Here we list 9 films that contain aluminium together with their density of states near the Fermi level and work function. The values are results of PBE calculations that we run in VASP.

\begin{tabular}{lrrrr}
\hline
crystal & crystal structure & film & DOS within 0.2 eV of the Fermi level (states/eV per atom) & work function (eV) \\
\hline
AlGeAsSe(110) & P4/mmm & 13.7 Å & 0.2 & 4.16 \\
Li9Al4(110) & P-1 & 13.0 Å & 0.4 & 3.68 \\
AlNiCu(010) & Imm2 & 9.8 Å & 0.5 & 4.38 \\
MnAl2Cu(110) & P4/mmm & 6.0 Å & 0.5 & 4.58 \\
AlRu(110) & – & 11 Å, Al at the surface & 1.0 & 4.72 \\
Al5CoCu(100) & – & 9 Å, Cu at the surface & 0.4 & 4.45 \\
Zr9AlCd2(111) & – & 8 Å, Cd at the surface & 1.5 & 4.03 \\
AlGaAu(110) & half-Heusler & 8.6 Å & 0.4 & 4.57 \\
Ti2Al3(111) & – & 12 Å, Ti at the surface & 0.8 & 4.38 \\
\hline
\end{tabular}

Across the table, density of states near the Fermi level and work function vary without a clear pattern between them. Of all crystals in the table, AlRu(110) has the largest work function (4.72 eV) and Li9Al4(110) the smallest (3.68 eV).